Crystals of space group P31m that contain sulfur: lattice parameter c, bulk modulus, Young's modulus and effective electron mass

We calculated the lattice parameter c, bulk modulus, Young's modulus and effective electron mass for 9 crystals of space group P31m that contain sulfur using PBE in the unnamed code, and the results are gathered in the table.

| crystal | c (Å) | bulk modulus (GPa) | Young's modulus (GPa) | electron mass (mₑ) |
|---|---|---|---|---|
| Mg3Zn3TeSe3S2 | 6.747 | 50.6 | 52.8 | 0.138 |
| MgZn3Cd2Se3S3 | 6.774 | 52.8 | 55.2 | 0.136 |
| Mg2Zn3CdSe3S3 | 6.711 | 53.4 | 56.2 | 0.161 |
| Cd6Te2SeS3 | 7.178 | 43.7 | 39.8 | 0.068 |
| Zn3Cd3TeSe3S2 | 6.906 | 49.7 | 51.6 | 0.088 |
| Zn6Te3SeS2 | 6.804 | 50.8 | 63.8 | 0.102 |
| Zn6Te3Se2S | 6.857 | 49.6 | 62.4 | 0.091 |
| Cd6TeSe2S3 | 7.087 | 46.1 | 41.3 | 0.080 |
| Zn6Te2SeS3 | 6.661 | 55.1 | 68.8 | 0.132 |

Of all entries, Cd6Te2SeS3 has the largest lattice parameter c (7.178 Å) and Zn6Te2SeS3 has the smallest lattice parameter c (6.661 Å). As a rough rule in this set, the larger the lattice parameter c, the lower the bulk modulus, with some pairs breaking the pattern. Compare MgZn3Cd2Se3S3 with Mg3Zn3TeSe3S2. The lattice parameter c is 6.774 Å for MgZn3Cd2Se3S3 and 6.747 Å for Mg3Zn3TeSe3S2, so MgZn3Cd2Se3S3 has the larger lattice parameter c. Even so, its bulk modulus is higher: 52.8 GPa against 50.6 GPa. Among these crystals, 3 contain magnesium. Their mean lattice parameter c is 6.744 Å, while the rest have a mean lattice parameter c of 6.915 Å.